# Chromium-doped crystals and their calculated change in volume per atom and density of states near the Fermi level

The table lists the change in volume per atom and density of states near the Fermi level of 15 chromium-doped crystals, as calculated with PBEsol in the unnamed code.

\begin{tabular}{lrrrr}
\hline
crystal & crystal structure & defect & change in volume (\%) & DOS within 0.4 eV of the Fermi level (states/eV per atom) \\
\hline
VO2 & Pnma & Cr-doped, cell of 24 atoms & 0.1 & 0.5 \\
Ti & hcp & Cr-doped, cell of 36 atoms & -0.7 & 1.3 \\
Nb4Al3 & P6/mmm & Cr-doped, cell of 28 atoms & -0.8 & 0.8 \\
NbN & WC type & Cr-doped, cell of 36 atoms & -1.3 & 0.2 \\
TiAs & NiAs type & Cr-doped, −0.8\% biaxial strain in the (0001) plane, cell of 36 atoms & -0.4 & 0.8 \\
TaNbCo8Mo2 & P3m1 & Cr-doped, cell of 36 atoms & -0.4 & 1.5 \\
TaNbC2 & C2/m & Cr-doped, cell of 32 atoms & -1.1 & 0.4 \\
W2C & P-31m & Cr-doped, cell of 27 atoms & -1.1 & 0.6 \\
WN & WC type & Cr-doped, cell of 36 atoms & -0.7 & 0.5 \\
Cu & fcc & Cr-doped, cell of 27 atoms & 1.1 & 0.3 \\
MnSb & NiAs type & Cr-doped, cell of 32 atoms & -0.3 & 0.8 \\
FeCo & CsCl type & Cr-doped, cell of 32 atoms & 0.3 & 0.8 \\
Mn2Fe2CoNi11 & Pmmm & Cr-doped, cell of 32 atoms & -0.3 & 1.0 \\
MoN & WC type & Cr-doped, cell of 36 atoms & -0.9 & 0.5 \\
MnPd2 & Pnma & Cr-doped, cell of 24 atoms & -0.1 & 0.6 \\
\hline
\end{tabular}

No systematic connection is found between the change in volume per atom and the density of states near the Fermi level of the crystals listed.